# The density of states near the Fermi level and defect formation energy of point defects in crystals that contain zirconium from calculation

We calculated the density of states near the Fermi level and defect formation energy of 11 point defects in crystals that contain zirconium with PBEsol in VASP and list the results below.

| crystal | crystal structure | defect | DOS within 0.4 eV of the Fermi level (states/eV per atom) | defect formation energy (eV) |
|---|---|---|---|---|
| ZrAlWC | P-6m2 | N interstitial, cell of 33 atoms | 0.49 | −1.10 |
| Zr3HfCN3 | R3m | Hf-on-Zr antisite (site 3 of 3), cell of 32 atoms | 0.26 | −0.12 |
| ZrTiNbN3 | Imm2 | Zr-on-Ti antisite, cell of 30 atoms | 0.39 | −0.01 |
| Zr3ZnCu2 | Fd-3m | Zn-on-Zr antisite, cell of 24 atoms | 0.97 | 0.11 |
| ZrTiH4 | C2/m | C interstitial, cell of 25 atoms | 0.36 | 1.61 |
| ZrHfTaSe6 | – | Se vacancy (next to 1 Hf and 2 Zr), sheet, cell of 26 atoms | 0.40 | 2.66 |
| Zr4Co7Si6 | Im-3m | Si-on-Co antisite (6-fold site), cell of 34 atoms | 0.64 | 2.89 |
| Zr3Hf2VN6 | C2 | Zr vacancy (site 1 of 3), cell of 35 atoms | 0.32 | 3.14 |
| ZrTi3Si4 | Pm | Ti vacancy (site 3 of 3), cell of 31 atoms | 0.47 | 3.68 |
| ZrTaIr2Si2 | Pmn2_1 | Zr-on-Si antisite (next to 4 Ir, 2 Ta and 3 Zr), cell of 24 atoms | 0.53 | 4.03 |
| ZrHfCN | P4/mmm | B interstitial, cell of 33 atoms | 0.25 | 4.19 |

No consistent trend links the defect formation energy to the density of states near the Fermi level here. Energies are for neutral defects, with the pure elements as the source and sink of exchanged atoms.